Calculated mean nearest-neighbour distance and formation energy for crystals of space group I-42m that contain oxygen

Each row gives one of 6 crystals of space group I-42m that contain oxygen, with the mean nearest-neighbour distance and formation energy calculated with r2SCAN in VASP.

```
crystal    mean nearest-neighbour distance (Å)  formation energy (eV/atom)
Cu2GeO4                                  1.824                      -1.067
Cu3BiO4                                  2.041                      -0.715
RbV2SbO6                                 2.058                      -2.037
LaLuSc2O6                                2.125                      -3.718
SrCaHf2O6                                2.159                      -3.718
CaZr2PbO6                                2.186                      -3.162
```

In most cases, a crystal with a larger mean nearest-neighbour distance has a lower formation energy. One exception is CaZr2PbO6. It has a larger mean nearest-neighbour distance than LaLuSc2O6, 2.186 Å against 2.125 Å, but a higher formation energy, -3.162 eV/atom against -3.718 eV/atom.